### Crystals of four elements: mean nearest-neighbour distance and formation energy

Values of mean nearest-neighbour distance and formation energy for 11 crystals of four elements follow. They were calculated with PBEsol in GPAW.

| crystal | mean nearest-neighbour distance (Å) | formation energy (eV/atom) |
|---|---|---|
| Al3BAs2P2 (Pmm2) | 2.283 | -0.26 |
| VMn3In2B4 (Cm) | 2.068 | -0.26 |
| LaGaTe2H2 (Pmm2) | 2.375 | -0.38 |
| TaNbMoC3 (P3m1) | 2.196 | -0.41 |
| ZnHgSnS4 (I-4) | 2.372 | -0.45 |
| Ni5Pd2PtSi8 (Pm) | 2.317 | -0.58 |
| TiPtSiGe (P2_1) | 2.525 | -0.60 |
| Mg2CdSnSe4 (P4/mmm) | 2.766 | -0.81 |
| MnAlIn2O6 (P-6m2) | 1.960 | -1.97 |
| Ti2SnPbO6 (Fm-3m) | 2.119 | -2.30 |
| Sr2TiBiO6 (P4/mmm) | 2.149 | -2.43 |

No clear link between formation energy and mean nearest-neighbour distance appears in these data. At 2.766 Å, the mean nearest-neighbour distance of Mg2CdSnSe4 is the largest mean nearest-neighbour distance in the table. At 1.960 Å, that of MnAlIn2O6 is the smallest mean nearest-neighbour distance. Whether all of these crystals can be made does not follow from the calculations. Some are known only on paper.